Using the unnamed code with PBEsol, we computed the electronic permittivity and transverse speed of sound for a set of 9 crystals of space group Cm that contain oxygen, listed in the table that follows.

```
crystal	electronic relative permittivity	transverse speed of sound (km/s)
Sc2SiGeO7	3.73	3.91
In2SiGeO7	3.74	3.08
ZrHfGe2O8	4.11	3.15
Mg2Zr3TiO10	4.26	3.77
Sc2NbSbO8	4.35	3.43
TaNbGa2O8	4.43	3.28
NbIn2SbO8	4.44	2.53
LuY3O6	4.53	2.67
La4C4SO3	5.19	1.67
```

The highest electronic permittivity belongs to La4C4SO3 and the lowest electronic permittivity to Sc2SiGeO7, with 5.19 and 3.73 respectively. Sorting the table by electronic permittivity shows that the transverse speed of sound mostly goes the other way, so a higher electronic permittivity tends to go with a lower transverse speed of sound. Not every crystal fits, though. Sc2NbSbO8 has an electronic permittivity of 4.35 against 3.74 for In2SiGeO7, but its transverse speed of sound, at 3.43 km/s, is higher than the 3.08 km/s of In2SiGeO7. Splitting the table helps here: crystals that contain germanium (3 of them) average 3.86 in electronic permittivity, the remaining ones 4.53.